All values in the table were calculated with RPBE using VASP. They cover the lattice parameter a and density of 9 crystals with the diamond structure.

```
crystal  a (Å)  density (g/cm³)
Li        5.95              0.4
Al        6.09              1.6
Ti        5.83              3.2
Zn        5.99              4.0
Zr        6.38              4.7
Fe        4.91              6.3
Bi        7.37              6.9
Hg        7.16              7.2
W         5.87             12.0
```

Bi has the largest lattice parameter a in the table (7.37 Å), and Fe has the smallest lattice parameter a (4.91 Å). The lattice parameter a does not follow the density in any clear way.